# Table of mean nearest-neighbour distance and transverse speed of sound for crystals of space group I4mm that contain oxygen

Below are 12 crystals of space group I4mm that contain oxygen with their mean nearest-neighbour distance and transverse speed of sound, all computed with PBEsol using the unnamed plane-wave code.

| crystal | mean nearest-neighbour distance (Å) | transverse speed of sound (km/s) |
|---|---|---|
| Ba3SrNb2Al2O12 | 2.112 | 4.20 |
| HfTi2N2O | 2.092 | 3.92 |
| BaTa2Al2Pb3O12 | 2.092 | 3.45 |
| Th4SeS3O4 | 2.579 | 2.73 |
| Y4Cu4SeS3O4 | 2.292 | 2.72 |
| BaSrCa2Sb2O | 2.776 | 2.49 |
| Sr2Ca2BiSbO | 2.757 | 2.48 |
| BaCa3Sb2O | 2.748 | 2.42 |
| BaSr3Sb2O | 2.884 | 2.26 |
| BaSr2CaSb2O | 2.794 | 2.22 |
| Ac4BrCl3O4 | 2.721 | 2.11 |
| Ac4Br3ClO4 | 2.751 | 2.05 |

Crystals with a larger mean nearest-neighbour distance tend to have a lower transverse speed of sound. Not every pair fits. Although the mean nearest-neighbour distance of BaSrCa2Sb2O is larger than that of Ac4BrCl3O4 (2.776 Å, 2.721 Å), its transverse speed of sound, 2.49 km/s, is higher than the 2.11 km/s of Ac4BrCl3O4.

Such calculations cannot tell whether all of these crystals can be prepared. Some of them are known only on paper.